# Calculated substitution energy, density of states near the Fermi level and distance to the site's neighbours of point defects in crystals that contain molybdenum

We report the substitution energy, density of states near the Fermi level and distance to the site's neighbours of 7 point defects in crystals that contain molybdenum. The values were obtained from PBE calculations in VASP 6.6.1.

```
crystal    crystal structure                      defect  substitution energy (eV)  DOS within 0.4 eV of the Fermi level (states/eV per atom)  mean distance to neighbours (Å)
LiInMo3O8               P3m1  Ga-doped, cell of 26 atoms                      1.78                                                        0.1                           2.0153
Pt2MoSi3              Pmc2_1  Au-doped, cell of 24 atoms                      1.61                                                        0.2                           2.5443
MoGe2                 I4/mmm  Re-doped, cell of 27 atoms                      0.70                                                        0.3                           2.7341
TiTaMo6               P4/mmm  Zr-doped, cell of 32 atoms                      0.56                                                        0.6                           2.7866
Ta2AlMoN2               P4mm   F-doped, cell of 24 atoms                      0.50                                                        0.5                           2.3870
MoSiAs                P4/nmm  Al-doped, cell of 24 atoms                     -0.17                                                        0.5                           2.5764
HfMoCN                  P3m1   O-doped, cell of 36 atoms                     -1.73                                                        0.4                           2.2880
```

Crystals with a higher density of states near the Fermi level tend to have a lower substitution energy. Zr-doped TiTaMo6 and O-doped HfMoCN run against this tendency. Zr-doped TiTaMo6 has the higher density of states near the Fermi level of the two (0.6 states/eV per atom against 0.4 states/eV per atom), yet its substitution energy is higher (0.56 eV against -1.73 eV). Of all crystals listed, Ga-doped LiInMo3O8 has the highest substitution energy (1.78 eV), while O-doped HfMoCN has the lowest substitution energy (-1.73 eV).

Each defect is neutral. The reported energies correspond to exchange of atoms with the pure elements.